# Calculated Poisson's ratio, linear thermal expansion coefficient at 300 K, longitudinal speed of sound and Young's modulus for crystals of two elements

The numbers below are calculated, not measured: Poisson's ratio, linear thermal expansion coefficient at 300 K, longitudinal speed of sound and Young's modulus for 8 crystals of two elements, obtained with r2SCAN in VASP 6.6.1.

```
crystal          Poisson's ratio  linear thermal expansion at 300 K (×10⁻⁶/K)  longitudinal speed of sound (km/s)  Young's modulus (GPa)
CaSi2 (P4_332)              0.33                                         11.2                               6.474                  69.69
AlN (wurtzite)              0.24                                          2.8                              10.924                 331.54
AlNi (C2/m)                 0.29                                         10.4                               6.833                 212.63
AlMo (Cmmm)                 0.30                                          7.6                               6.786                 232.73
MoP (NiAs type)             0.22                                          7.2                               7.741                 384.32
Al2O3 (R-3c)                0.23                                          5.2                              11.011                 415.36
Al2O3 (C2/m)                0.27                                          4.1                               9.989                 292.06
CoSi (P2_13)                0.27                                          8.2                               7.868                 338.70
```

There is a general tendency for the linear thermal expansion coefficient at 300 K to be smaller when the longitudinal speed of sound is higher, but it is a tendency, not a strict rule. AlNi and AlMo go against the trend. The longitudinal speed of sound is higher for AlNi (6.833 km/s versus 6.786 km/s), but the linear thermal expansion coefficient at 300 K of AlNi (10.4 ×10⁻⁶/K) is larger than that of AlMo (7.6 ×10⁻⁶/K).

In this set, CaSi2 has the largest linear thermal expansion coefficient at 300 K, 11.2 ×10⁻⁶/K, and AlN the smallest, 2.8 ×10⁻⁶/K. The mean linear thermal expansion coefficient at 300 K is 6.0 ×10⁻⁶/K for the 5 crystals that contain aluminium and 8.9 ×10⁻⁶/K for all the others.